## Density of states near the Fermi level and surface energy for films with (100) faces

The density of states near the Fermi level and surface energy of 6 films with (100) faces in this table come from r2SCAN+rVV10 calculations in the unnamed plane-wave code.

| crystal | crystal structure | film | DOS within 0.2 eV of the Fermi level (states/eV per atom) | surface energy (J/m²) |
|---|---|---|---|---|
| ThCoSi3(100) | I4mm | 12.4 Å | 0.4 | 1.64 |
| GaNi7P2(100) | I4/mmm | 7.2 Å | 0.6 | 2.14 |
| IrO2(100) | rutile | 11.3 Å | 0.7 | 2.70 |
| TiSi(100) | Cmmm | 5.4 Å | 0.8 | 1.85 |
| V8N(100) | P4_2/mnm | 17.2 Å | 1.0 | 3.21 |
| TaWMo(100) | I4mm | 4.8 Å | 1.1 | 4.12 |

Crystals with a higher density of states near the Fermi level mostly have a higher surface energy as well. TiSi(100) does not fit this trend. Its density of states near the Fermi level is higher than that of GaNi7P2(100) (0.8 states/eV per atom against 0.6 states/eV per atom), yet its surface energy is lower (1.85 J/m² against 2.14 J/m²).